### Debye temperature, maximum zone-centre phonon frequency without LO shift, formation energy and minimum optical phonon frequency calculated for crystals that contain caesium

The table below lists the Debye temperature, maximum zone-centre phonon frequency without LO shift, formation energy and minimum optical phonon frequency of 16 crystals that contain caesium, all calculated with MACE-MPA-0+D3(BJ) in MACE.

```
crystal,structure,elastic Debye temperature (K),"max. phonon at Γ, no LO shift (cm⁻¹)",formation energy (eV/atom),min. optical phonon at Γ (cm⁻¹)
Cs2TaNbO6,P4/mmm,522.79,685.61,-2.507,-315.7
Cs2Sn2I3Br3,Pmmm,138.64,122.04,-1.382,-46.9
Cs3AgO,P6_3/mmc,137.85,289.23,-0.675,23.0
CsAgO,Cmcm,130.91,499.69,-0.820,23.3
Cs2PbSe3,C2/m,104.22,201.54,-0.796,24.8
Cs2ScCoBr6,P-3m1,134.16,230.82,-1.699,28.1
CsZnCl3,cubic perovskite,253.86,206.89,-1.671,38.4
CsCdAs3O6,R3,151.25,784.04,-1.407,50.3
CsLaTe2,R-3m,163.57,136.29,-1.480,50.9
CsLiNb2O6,R3,294.41,766.65,-2.583,54.2
Cs2HgS2O6,R-3m,151.93,825.23,-1.589,60.6
CsCdP3O6,R3,254.05,1024.28,-1.864,64.1
Cs2ZnS2O6,R-3m,257.03,848.00,-1.751,76.4
CsLaAu4O8,I-4,255.88,608.89,-1.085,83.7
Cs2MgS2O6,R-3m,308.67,853.58,-2.009,86.4
CsScHf2O6,Amm2,396.77,767.73,-3.271,87.1
```

Crystals with a higher formation energy mostly had a lower Debye temperature. The tendency did not hold for CsLaAu4O8 and Cs2ScCoBr6. Although the formation energy of CsLaAu4O8 was higher (-1.085 eV/atom, compared with -1.699 eV/atom), its Debye temperature came out higher (255.88 K, compared with 134.16 K). The highest formation energy in the table was found for Cs3AgO (-0.675 eV/atom), the lowest formation energy for CsScHf2O6 (-3.271 eV/atom).

Where the table showed a negative phonon frequency, this represented an imaginary mode, and the structure in question was recorded as not stable in this form.